The 11 crystals with the zinc-blende structure in the table come with their lattice parameter a and density. These are revPBE+D3(BJ) results from VASP. The mean atomic mass follows directly from each formula.

```
crystal  mean atomic mass (u)  a (Å)  density (g/cm³)
AuW                       190   5.75             13.3
RhH                        52   4.08             10.2
HgSe                      140   6.16              7.9
CuI                        95   5.94              6.0
InAs                       95   6.09              5.6
MnS                        43   4.89              5.0
ZnS                        49   5.36              4.2
SiC                        20   4.33              3.3
BP                         21   4.48              3.1
GaF                        44   5.82              3.0
BeS                        21   4.78              2.5
```

In this table, mean atomic mass and density tend to rise together. GaF breaks the pattern when set beside SiC. Its mean atomic mass is higher (44 u against 20 u). Its density, however, is lower (3.0 g/cm³ against 3.3 g/cm³). SiC has the lighter atoms of the two. It is still the denser one. The atoms of GaF each occupy 24.58 Å³, compared with 10.15 Å³ for SiC. The extra room per atom is the whole reason GaF is less dense. The highest density in the table belongs to AuW, at 13.3 g/cm³. The lowest belongs to BeS, at 2.5 g/cm³.